# Density and mean nearest-neighbour distance in crystals with the cubic Laves structure

Listed are 15 crystals with the cubic Laves structure with their density and mean nearest-neighbour distance, as calculated with PBEsol in the unnamed code. Mean atomic mass is fixed by the formula and needs no calculation.

| crystal | density (g/cm³) | mean atomic mass (u) | mean nearest-neighbour distance (Å) |
|---|---|---|---|
| MnCo2 | 8.2 | 57.6 | 2.4433 |
| ScFe2 | 6.5 | 52.2 | 2.5578 |
| NaNi2 | 5.7 | 46.8 | 2.5694 |
| MgCu2 | 6.0 | 50.5 | 2.5934 |
| LuCo2 | 11.6 | 97.6 | 2.5979 |
| LuFe2 | 11.1 | 95.6 | 2.6186 |
| TiZn2 | 6.8 | 59.5 | 2.6266 |
| Ir2W | 20.7 | 189.4 | 2.6713 |
| ScIr2 | 14.5 | 143.1 | 2.7384 |
| HfMo2 | 11.7 | 123.5 | 2.8011 |
| HfW2 | 16.9 | 182.1 | 2.8198 |
| YZn2 | 6.7 | 73.2 | 2.8406 |
| MgAg2 | 7.1 | 80.0 | 2.8692 |
| MgAu2 | 12.2 | 139.4 | 2.8729 |
| Au2Ge | 13.5 | 155.5 | 2.8813 |

Crystals with a higher mean atomic mass generally have a larger mean nearest-neighbour distance. Although the mean atomic mass of Ir2W is higher than that of MgAg2 (189.4 u against 80.0 u), its mean nearest-neighbour distance is smaller (2.6713 Å against 2.8692 Å). A second deviation occurs between LuCo2 and YZn2, where the higher mean atomic mass belongs to LuCo2 (97.6 u against 73.2 u) but the mean nearest-neighbour distance of LuCo2, 2.5979 Å, is smaller than that of YZn2, 2.8406 Å. MnCo2 has the smallest mean nearest-neighbour distance (2.4433 Å), and Au2Ge the largest (2.8813 Å).